## Crystals that contain fluorine: maximum atomic spin moment, band gap on the k-point mesh and formation energy

Calculated maximum atomic spin moment, band gap on the k-point mesh and formation energy for 9 crystals that contain fluorine follow. Method: PBE+U, program: VASP. A gap below 0.1 eV counts as zero.

| crystal | structure | max. spin moment of an atom (μB) | gap on the k-point mesh (eV) | formation energy (eV/atom) |
|---|---|---|---|---|
| CoAg3F6 | R-3 | 3.20 | 0.00 | −1.62 |
| FeAuF4 | I4/mcm | 4.39 | 0.69 | −1.76 |
| NaNiCu2F7 | C2/c | 1.82 | 0.63 | −2.17 |
| Cs2Co3CuF12 | R-3m | 3.13 | 0.00 | −2.43 |
| Cs4MnFe3F12 | R-3m | 4.67 | 3.53 | −2.83 |
| K2Mn2F7 | Imma | 4.64 | 0.24 | −3.00 |
| Ca2Mn7F18 | P-1 | 4.68 | 3.71 | −3.19 |
| K2NaV3F12 | R-3m | 1.90 | 2.05 | −3.21 |
| Ba2MnZn2F10 | C2/m | 4.67 | 3.60 | −3.32 |

Crystals with a higher formation energy mostly have a smaller band gap on the k-point mesh. FeAuF4 and Cs2Co3CuF12 break the pattern. Formation energy: −1.76 eV/atom for FeAuF4, −2.43 eV/atom for Cs2Co3CuF12. Band gap on the k-point mesh: 0.69 eV for FeAuF4, 0.00 eV for Cs2Co3CuF12, so the band gap on the k-point mesh of FeAuF4 is larger. Ca2Mn7F18 (−3.19 eV/atom) and K2NaV3F12 (−3.21 eV/atom) are close in formation energy, yet their band gap on the k-point mesh is 3.71 eV and 2.05 eV. Formation energy is highest for CoAg3F6, at −1.62 eV/atom, and lowest for Ba2MnZn2F10, at −3.32 eV/atom. The 4 crystals that contain manganese have a mean formation energy of −3.08 eV/atom. The others average −2.24 eV/atom.